### Results for crystals of space group R-3c that contain oxygen: effective electron mass and lattice parameter c

Here we collect effective electron mass and lattice parameter c of 15 crystals of space group R-3c that contain oxygen, each value calculated with r2SCAN using the unnamed code.

| crystal | electron mass (mₑ) | c (Å) |
|---|---|---|
| Rh2O3 | 2.70 | 13.8781 |
| LuScO3 | 0.70 | 14.5094 |
| NaBiO3 | 0.69 | 13.9691 |
| TaCuO3 | 0.60 | 14.1314 |
| YGaO3 | 0.53 | 12.8927 |
| LuYO3 | 0.49 | 14.2276 |
| LaGaO3 | 0.48 | 13.3503 |
| Cs6Cl4O | 0.42 | 16.8046 |
| Cs6BrCl3O | 0.41 | 17.3501 |
| Lu2O3 | 0.41 | 14.8501 |
| Cs6Br3ClO | 0.40 | 16.9828 |
| LuGaO3 | 0.40 | 12.7909 |
| LuInO3 | 0.31 | 14.8065 |
| GaInO3 | 0.21 | 13.1694 |
| In2O3 | 0.19 | 14.5620 |

The effective electron mass spans from 0.19 mₑ for In2O3 to 2.70 mₑ for Rh2O3. The lattice parameter c does not follow the effective electron mass in any clear way here.